**Point defects in crystals that contain tungsten and their density of states near the Fermi level, change in volume per atom and distance to the site's neighbours**

We calculated the density of states near the Fermi level, change in volume per atom and distance to the site's neighbours of 16 point defects in crystals that contain tungsten at the PBE+D3(BJ) level with VASP. The values are listed in the table below.

| crystal | crystal structure | defect | DOS within 0.4 eV of the Fermi level (states/eV per atom) | change in volume (%) | mean distance to neighbours (Å) |
|---|---|---|---|---|---|
| NbWSeS3 | P3m1 | 16.7% Br | 0.524 | 1.04 | 2.66 |
| TaW2MoS8 | Pmm2 | Bi-doped, cell of 24 atoms | 0.189 | 5.82 | 2.65 |
| TaWMo2Se8 | P-6m2 | 16.7% Sb | 0.289 | 2.45 | 2.74 |
| TaWTeS3 | P3m1 | 8.33% N | 0.403 | -0.87 | 2.04 |
| NbWSe4 | P-3m1 | Mo-doped, cell of 36 atoms | 0.386 | -0.12 | 2.55 |
| Nb2W2Se7S | Pm | 14.3% Sb | 0.356 | 1.29 | 2.94 |
| TaWSe4 | P-6m2 | Sc-doped, cell of 24 atoms | 0.301 | 1.28 | 2.63 |
| TaWSe2S2 | P3m1 | Sc-doped, cell of 24 atoms | 0.271 | 1.42 | 2.58 |
| NbWS4 | P-6m2 | V-doped, cell of 24 atoms | 0.341 | -1.41 | 2.37 |
| Ta2WMoSe8 | Imm2 | 12.5% Sb | 0.347 | 0.85 | 2.94 |
| NbWSe2S2 | P-6m2 | 25% P | 0.377 | -2.62 | 2.41 |
| NbWMo2S8 | Pmm2 | P-doped, cell of 24 atoms | 0.290 | -0.42 | 2.43 |
| TaWSeS3 | P3m1 | In-doped, cell of 24 atoms | 0.241 | 2.31 | 2.58 |
| VWTe2S2 | P-6m2 | In-doped, cell of 24 atoms | 0.279 | 3.83 | 2.87 |
| NbWTe2Se2 | P-6m2 | Sb-doped, cell of 24 atoms | 0.622 | 3.04 | 2.96 |
| TaWSe3S | P3m1 | 25% Nb | 0.473 | 0.82 | 2.53 |

In most cases, a crystal whose change in volume per atom is larger also has a distance to the site's neighbours that is larger. The trend does not hold for In-doped TaWSeS3 and Ta2WMoSe8 with 12.5% Sb. The change in volume per atom is larger for In-doped TaWSeS3 (2.31 %) than for Ta2WMoSe8 with 12.5% Sb (0.85 %), but the distance to the site's neighbours of In-doped TaWSeS3, 2.58 Å, is smaller than the 2.94 Å of Ta2WMoSe8 with 12.5% Sb. The same departure from the trend is seen for Bi-doped TaW2MoS8 and Nb2W2Se7S with 14.3% Sb: the change in volume per atom is larger for Bi-doped TaW2MoS8 (5.82 %) than for Nb2W2Se7S with 14.3% Sb (1.29 %), but the distance to the site's neighbours of Bi-doped TaW2MoS8 (2.65 Å) is smaller than that of Nb2W2Se7S with 14.3% Sb (2.94 Å).